This page collects calculated maximum zone-centre phonon frequency without LO shift, elastic constant C11 and elastic constant C44 for 10 crystals of space group P3m1. The calculations used rVV10 as implemented in the unnamed code.

```
crystal    max. phonon at Γ, no LO shift (cm⁻¹)  C11 (GPa)  C44 (GPa)
W2MoO6                                   697.18     490.64       13.6
W4TeS7                                   410.43     211.97       14.4
ZnGe2SnO5                                535.12     158.75        4.1
Mo2Te3Se                                 295.49     123.72       15.4
Ga3InS4                                  330.53      94.40       10.5
Ga3InSe4                                 280.73      77.00        9.8
PTeI                                     282.67      73.26       13.9
GePbSe3                                  197.05      68.17        4.0
Ga3InTe4                                 259.31      59.70       10.2
HgGeS                                    341.74      50.24        1.6
```

Across the table the elastic constant C11 ranges from 50.24 GPa for HgGeS to 490.64 GPa for W2MoO6. Sorting by maximum zone-centre phonon frequency without LO shift roughly sorts by elastic constant C11 too: a higher maximum zone-centre phonon frequency without LO shift mostly goes with a higher elastic constant C11. The tendency does not hold for HgGeS and Ga3InSe4. With a maximum zone-centre phonon frequency without LO shift of 341.74 cm⁻¹ against 280.73 cm⁻¹, HgGeS still has an elastic constant C11 of 50.24 GPa, which is lower than the 77.00 GPa of Ga3InSe4. Replacing the element by the next one down its group lowers the elastic constant C11 every time: Ga3InS4 94.40 GPa, Ga3InSe4 77.00 GPa, Ga3InTe4 59.70 GPa.